The band gap on the k-point mesh and volume per atom shown below were not measured but calculated, with PBE+U in VASP, for 8 crystals that contain oxygen. A gap below 0.1 eV counts as zero.

```
crystal             gap on the k-point mesh (eV)  volume per atom (Å³)
Mg2Mn9GaO16 (R3m)                            0.0                 11.44
RbNiMo2O8 (P-3m1)                            0.0                 18.50
Mn2Ir2O7 (Fd-3m)                             0.0                 11.47
NaMn4Co3O12 (Im-3)                           0.0                  9.96
CrCd2PO6 (Cmcm)                              0.9                 15.28
Mn2Ga2O5 (Ima2)                              1.1                 11.40
Fe4SiO7 (P3)                                 1.7                 11.01
Cs3LaV2O8 (P2_1/m)                           3.7                 19.74
```

Reading down the column, we find that the volume per atom is largest for Cs3LaV2O8, at 19.74 Å³, and smallest for NaMn4Co3O12, at 9.96 Å³. Sorting the table by volume per atom leaves the values of band gap on the k-point mesh in no recognisable order, so the two appear unrelated in this set. If we separate the crystals that contain manganese from the others, we find a mean volume per atom of 11.07 Å³ for these 4 and 16.13 Å³ for the remaining ones.